# Lattice parameter c and volume per atom in crystals of space group Pmmn that contain nickel, computed values

Here you find calculated lattice parameter c and volume per atom for 7 crystals of space group Pmmn that contain nickel. The method is SevenNet-0, and the program is SevenNet 0.13.0.

| crystal | c (Å) | volume per atom (Å³) |
|---|---|---|
| NiAg2Sn | 5.211 | 17.16 |
| NiPd2Sn | 4.871 | 15.48 |
| NiCu2Sn | 4.759 | 13.71 |
| NiPd | 5.332 | 13.28 |
| TaNi3 | 4.539 | 12.34 |
| AlNi | 4.091 | 12.12 |
| FeNi3 | 4.320 | 10.97 |

As a rule, a larger lattice parameter c comes with a larger volume per atom. There may be exceptions. Take NiPd and NiPd2Sn. The lattice parameter c of NiPd is larger (5.332 Å vs. 4.871 Å), but its volume per atom is smaller (13.28 Å³ vs. 15.48 Å³). This goes against the trend. The lattice parameter c spans from 4.091 Å for AlNi to 5.332 Å for NiPd.